Band gaps of crystals that contain strontium from calculation

Calculations with r2SCAN in GPAW supply the band gaps of the 8 crystals that contain strontium gathered in the following table. Mean atomic masses are taken from the formula rather than from the calculations.

```
crystal     structure  band gap (eV)  mean atomic mass (u)
SrRuO3         I4/mcm            0.0                  47.3
Sr5Pb3         I4/mmm            0.0                 132.5
SrGa2H2         P-3m1            0.0                  45.8
BaSrCaWO6         I-4            3.5                  54.5
Sr2ZrHfO6      P4/mmm            4.0                  54.1
Sr2ZrSnO6      P4/mcc            4.1                  48.1
BaSr2Hf3O9      P-3m1            4.3                  66.1
Sr3Nb2O8         R-3m            5.0                  44.4
```

No clear connection between the band gap and the mean atomic mass appears in these data.